In this section we turn to 11 crystals of four elements, whose band gap, Young's modulus, formation energy and volume per atom were calculated with PBEsol using GPAW and are set out in the table below.

| crystal | structure | band gap (eV) | Young's modulus (GPa) | formation energy (eV/atom) | volume per atom (Å³) |
|---|---|---|---|---|---|
| TaRuWMo | F-43m | 0.000 | 320.4 | -0.09 | 15.44 |
| AgBi2S3Br | P2_1/m | 0.580 | 51.9 | -0.43 | 23.29 |
| Cd4TeSeS2 | Pmm2 | 0.392 | 43.6 | -0.53 | 27.56 |
| CsKZnSe2 | P-4m2 | 0.730 | 17.5 | -0.55 | 31.12 |
| MgPb2SeS2 | I4/mmm | 0.883 | 54.9 | -0.77 | 24.03 |
| Na2CdSiS4 | I-42m | 1.800 | 19.2 | -0.88 | 23.89 |
| CsKBi2O6 | Fm-3m | 0.000 | 172.7 | -1.10 | 15.50 |
| CsSnI2Cl | Pmmm | 1.498 | 19.5 | -1.22 | 40.63 |
| CaAlAsO | P6_3mc | 2.024 | 106.3 | -1.86 | 18.41 |
| Y2VAsO8 | I-4m2 | 3.427 | 143.6 | -2.75 | 13.08 |
| SrMgTi2O6 | Fm-3m | 1.944 | 269.0 | -2.90 | 11.46 |

The volume per atom broadly moves against the Young's modulus, so that crystals whose Young's modulus is higher tend to have a volume per atom that is smaller. The tendency does not hold everywhere. Compared with Na2CdSiS4, Cd4TeSeS2 has the higher Young's modulus (43.6 GPa against 19.2 GPa) but a volume per atom that is larger, 27.56 Å³ against 23.89 Å³. Of the crystals listed, TaRuWMo has the highest Young's modulus, 320.4 GPa, and CsKZnSe2 the lowest, at 17.5 GPa. Although the Young's modulus of Na2CdSiS4 (19.2 GPa) is close to that of CsSnI2Cl (19.5 GPa), the two are clearly apart in volume per atom, with 23.89 Å³ against 40.63 Å³. Grouping the crystals shows a mean Young's modulus of 42.4 GPa for the 4 that contain sulfur, set against 149.9 GPa for all the others.